For 9 crystals of four elements, I calculated minimum direct gaps with PBE+D2 in Quantum ESPRESSO, and the table collects them. All calculations start from structures already relaxed with PBE+D3(BJ). Unlike the other columns, the mean atomic mass follows from the formula alone.

```
crystal      structure  mean atomic mass (u)  minimum direct gap (eV)
In8Te3Se3S2       P3m1                 100.1                     0.17
Sb2TeSeS           R3m                  96.4                     0.58
ScSbTeSe2          R3m                  90.5                     0.62
AlCuBr2Cl2          Cm                  53.5                     1.57
ScVAs2Cl2           Pm                  52.8                     0.41
MoGeAs2F4         Amm2                  49.3                     0.88
Ti2BrN2Cl         Pmm2                  39.9                     0.62
MoGeN2F4          Amm2                  34.1                     2.70
CrMoSO5             Pm                  32.5                     1.24
```

Mostly, the crystals with a higher mean atomic mass show a smaller minimum direct gap. An exception shows up with AlCuBr2Cl2, whose mean atomic mass of 53.5 u is higher than that of Ti2BrN2Cl (39.9 u). Its minimum direct gap, 1.57 eV, is nonetheless larger than the 0.62 eV of Ti2BrN2Cl. ScSbTeSe2 and ScVAs2Cl2 break the pattern as well. The mean atomic mass of ScSbTeSe2 is higher, at 90.5 u compared with 52.8 u, but its minimum direct gap (0.62 eV) is larger than that of ScVAs2Cl2 (0.41 eV). With mean atomic mass values of 53.5 u and 52.8 u, AlCuBr2Cl2 and ScVAs2Cl2 are nearly matched, whereas their minimum direct gap comes out at 1.57 eV and 0.41 eV.